## Table of maximum zone-centre phonon frequency without LO shift, mean nearest-neighbour distance and minimum optical phonon frequency for crystals of two elements

Calculations with PBE, carried out in Quantum ESPRESSO, yielded the maximum zone-centre phonon frequency without LO shift, mean nearest-neighbour distance and minimum optical phonon frequency of the 11 crystals of two elements shown in the table. The column of mean atomic mass is taken from the formulae and does not depend on the calculations.

| crystal | structure | max. phonon at Γ, no LO shift (cm⁻¹) | mean nearest-neighbour distance (Å) | min. optical phonon at Γ (cm⁻¹) | mean atomic mass (u) |
|---|---|---|---|---|---|
| MgH2 | Pbcn | 1444.9 | 1.918 | 176 | 8.8 |
| Li3As | P6/mmm | 487.2 | 2.533 | 52 | 23.9 |
| Zr3N4 | I-43d | 747.7 | 2.079 | 83 | 47.1 |
| MnNi | P4/mmm | 246.3 | 2.526 | 239 | 56.8 |
| FeCo3 | Cu3Au type | 298.7 | 2.508 | 192 | 58.2 |
| PdS | P4_2/mmc | 388.9 | 2.348 | 108 | 69.2 |
| HfO2 | Pca2_1 | 714.6 | 2.065 | 116 | 70.2 |
| IrSi | P2_13 | 337.7 | 2.482 | 109 | 110.2 |
| Ag3Pt | Cu3Au type | 171.5 | 2.892 | 107 | 129.7 |
| ZrHf | WC type | 125.6 | 3.165 | 85 | 134.9 |
| TlBi2 | P6/mmm | 72.1 | 3.355 | 32 | 207.4 |

With 3.355 Å, the mean nearest-neighbour distance of TlBi2 is the largest in the table. That of MgH2, 1.918 Å, is the smallest. In most cases, the mean nearest-neighbour distance is smaller where the maximum zone-centre phonon frequency without LO shift is higher. The tendency is not followed by Li3As and FeCo3. Although the maximum zone-centre phonon frequency without LO shift of Li3As is higher (487.2 cm⁻¹ against 298.7 cm⁻¹), its mean nearest-neighbour distance is larger than that of FeCo3 (2.533 Å against 2.508 Å).